# Calculated Young's modulus, Debye temperature and elastic constant C33 of crystals of three elements

Calculations with SevenNet-l3i5, run in SevenNet, provide the Young's modulus, Debye temperature and elastic constant C33 of the 9 crystals of three elements below.

| crystal | structure | Young's modulus (GPa) | elastic Debye temperature (K) | C33 (GPa) |
|---|---|---|---|---|
| InCu3O2 | R-3m | 30.8 | 182 | 66.8 |
| Zn2Cd3Te5 | R3m | 38.0 | 167 | 67.7 |
| Al2SbAs | P-4m2 | 60.4 | 271 | 87.2 |
| In2TlP3 | P3m1 | 78.6 | 266 | 96.0 |
| BaPt4O8 | R-3m | 83.6 | 262 | 72.8 |
| NbTeF2 | P4/mmm | 90.4 | 318 | 253.0 |
| VWN | R3m | 111.8 | 271 | 320.3 |
| VWGe | I4mm | 119.5 | 265 | 158.9 |
| HfMo2C3 | P-3m1 | 334.0 | 527 | 402.4 |

Crystals with a higher Young's modulus tend to have a higher elastic constant C33 as well, though not in every case. BaPt4O8 runs against this trend. Its Young's modulus is higher than that of Al2SbAs (83.6 GPa against 60.4 GPa), yet its elastic constant C33 is lower (72.8 GPa against 87.2 GPa). HfMo2C3 shows the highest Young's modulus in the table, at 334.0 GPa, while InCu3O2 shows the lowest Young's modulus, at 30.8 GPa.